**Crystals with the wurtzite structure: calculated minimum direct gaps**

The minimum direct gaps of 9 crystals with the wurtzite structure were obtained from TPSS calculations performed with VASP and are collected in the table. The crystal structures had been relaxed beforehand with PBEsol. The column for the mean atomic mass is given by the formula and does not depend on the calculations.

```
crystal  mean atomic mass (u)  minimum direct gap (eV)
CdTe                   120.00                      1.0
ZnTe                    96.49                      1.6
GaSb                    95.74                      0.2
MgTe                    75.95                      2.8
GaN                     41.87                      1.9
CuH                     32.28                      1.5
BP                      20.89                      2.8
AlN                     20.49                      4.2
BN                      12.41                      8.5
```

- The minimum direct gap ranges from 0.2 eV for GaSb to 8.5 eV for BN.
- Crystals with a larger minimum direct gap tend to have a lower mean atomic mass.
- A departure from this tendency is seen for MgTe and CuH. Although the minimum direct gap of MgTe (2.8 eV) is larger than that of CuH (1.5 eV), its mean atomic mass is higher, at 75.95 u against 32.28 u.
- Descending one group in the series BN 8.5 eV, AlN 4.2 eV, GaN 1.9 eV, with all other elements unchanged, leads to a lower minimum direct gap at each step.
- Averaged over the 3 crystals that contain nitrogen, the minimum direct gap is 4.9 eV. For the remaining crystals, the average is 1.6 eV.